## Substitution energy and maximum gap near the Fermi level of silicon-doped crystals that contain arsenic

I calculated the substitution energy and maximum gap near the Fermi level of 9 silicon-doped crystals that contain arsenic with r2SCAN, running VASP, and set out the values in the table below.

```
crystal	crystal structure	defect	substitution energy (eV)	max. gap near the Fermi level (eV)
Zn2GeSnAs4	I-4	Si-doped, cell of 40 atoms	0.0	0.572
Ga4Sb2AsP	Pm	Si-doped, cell of 32 atoms	1.2	0.383
ZnSnAs2	I-42d	Si-doped, cell of 32 atoms	1.5	0.255
AlGaAsP	P3m1	Si-doped, cell of 32 atoms	1.6	1.139
AlIn5As6	Cm	Si-doped, cell of 24 atoms	1.9	0.287
GaAlAs2	Cm	Si-doped, cell of 36 atoms	1.9	1.627
AlGa5As3P3	Pm	Si-doped, cell of 24 atoms	1.9	1.254
Al3Ga4As7	R3m	Si-doped, cell of 42 atoms	2.2	1.185
AlAs	wurtzite	Si-doped, cell of 48 atoms	2.5	1.986
```

By and large, maximum gap near the Fermi level and substitution energy move in the same direction in this table. Consider Si-doped Zn2GeSnAs4 and Si-doped ZnSnAs2. The maximum gap near the Fermi level is 0.572 eV for Si-doped Zn2GeSnAs4 and 0.255 eV for Si-doped ZnSnAs2, so Si-doped Zn2GeSnAs4 has the larger maximum gap near the Fermi level. Its substitution energy, however, is lower: 0.0 eV, as against 1.5 eV. I find another exception in Si-doped AlGaAsP and Si-doped AlIn5As6. With a maximum gap near the Fermi level of 1.139 eV, Si-doped AlGaAsP exceeds Si-doped AlIn5As6 (0.287 eV), but the substitution energy of Si-doped AlGaAsP, 1.6 eV, is lower than the 1.9 eV found for Si-doped AlIn5As6. I treat all defects as neutral, and I give their energies for atoms exchanged with the pure elements.